Density and minimum optical phonon frequency of crystals that contain gallium

Below are the density and minimum optical phonon frequency of 8 crystals that contain gallium. Each value comes from a PBEsol calculation carried out in VASP 6.6.1.

| crystal | structure | density (g/cm³) | min. optical phonon at Γ (cm⁻¹) |
|---|---|---|---|
| AlGa3SbN3 | P3m1 | 5.6 | 28.13 |
| SrGaSn | P6_3/mmc | 5.6 | 38.74 |
| Al5GaSb6 | Pmm2 | 4.4 | 45.08 |
| Y2AlGaN4 | P2/m | 5.9 | 51.21 |
| YGaP2 | P-4m2 | 3.7 | 61.34 |
| KGaIn2 | F-43m | 5.5 | 61.49 |
| AlGa2As3 | Imm2 | 4.8 | 73.84 |
| GaB2Sb2As | Imm2 | 5.9 | 86.11 |

Knowing the density of one of these crystals tells us little about its minimum optical phonon frequency. Among these crystals, AlGa3SbN3 has the lowest minimum optical phonon frequency, 28.13 cm⁻¹, and GaB2Sb2As the highest, 86.11 cm⁻¹.